**Calculated band gap and volume per atom for crystals that contain oxygen**

For 9 crystals that contain oxygen I calculated the band gap and volume per atom with r2SCAN, using GPAW 26.7.0. The results are in the table.

| crystal | structure | band gap (eV) | volume per atom (Å³) |
|---|---|---|---|
| Ba2LaPO6 | Fm-3m | 4.720 | 14.02 |
| Sc2PbB2O7 | R32 | 4.595 | 16.72 |
| TiCO4 | F-43m | 3.908 | 16.30 |
| NaLiO | half-Heusler | 3.645 | 11.48 |
| ScNbPb2O6 | Amm2 | 3.140 | 13.97 |
| Lu3NbO7 | Cmmm | 3.002 | 12.88 |
| NaRhO2 | R-3m | 1.638 | 10.90 |
| TaPbNO2 | P4/mmm | 0.703 | 13.31 |
| TaNbO4 | Cmmm | 0.000 | 11.73 |

- There was a general tendency for a larger band gap to go with a larger volume per atom.
- NaLiO and TaPbNO2 did not fit this. The band gap of NaLiO was larger (3.645 eV against 0.703 eV), but its volume per atom was smaller, 11.48 Å³ against 13.31 Å³.
- Sc2PbB2O7 had the largest volume per atom in the table (16.72 Å³), and NaRhO2 had the smallest volume per atom (10.90 Å³).
- Averaged over the 3 crystals that contain lead, the volume per atom was 14.67 Å³. For the others the mean was 12.88 Å³.

Whether all of these crystals can be made was not something the calculations could show, and a few exist only on paper.